Survey of maximum zone-centre phonon frequency without LO shift and Grüneisen parameter across crystals that contain phosphorus

Below are 19 crystals that contain phosphorus. For each, the maximum zone-centre phonon frequency without LO shift and Grüneisen parameter were calculated with PBEsol, using VASP 6.6.1.

\begin{tabular}{lrr}
\hline
crystal & max. phonon at Γ, no LO shift (cm⁻¹) & Grüneisen parameter at 300 K \\
\hline
GaP (rock salt) & 160.40 & 2.37 \\
K2AgP (Cmcm) & 302.14 & 1.47 \\
SrCd2P2 (P-3m1) & 256.79 & 1.44 \\
NiP2 (Pa-3) & 475.31 & 1.31 \\
LaFe2P2 (I4/mmm) & 432.95 & 1.21 \\
OsP4 (P2\_1/c) & 520.51 & 1.18 \\
B3PN2 (I-4m2) & 1034.53 & 0.88 \\
Al2PN (P3m1) & 641.89 & 0.76 \\
Ga2SbP (P-4m2) & 322.66 & 0.75 \\
In2PN (P3m1) & 486.54 & 0.74 \\
Ga4SbP3 (P-43m) & 335.53 & 0.74 \\
Al2GaPN2 (Cm) & 673.06 & 0.71 \\
CdGeP2 (I-42d) & 376.99 & 0.66 \\
In2AsP (R3m) & 300.47 & 0.65 \\
Al3PN2 (I-4m2) & 646.06 & 0.65 \\
GaIn2P3 (P3m1) & 356.65 & 0.60 \\
In4Sb3P (P-43m) & 274.39 & 0.60 \\
Al2GaSb2P (P3m1) & 409.68 & 0.53 \\
Al3AsP2 (Imm2) & 431.36 & 0.47 \\
\hline
\end{tabular}

Of all entries, GaP has the largest Grüneisen parameter (2.37). At the other end stands Al3AsP2, with 0.47. The table gives no sign of a clear link between the maximum zone-centre phonon frequency without LO shift and the Grüneisen parameter.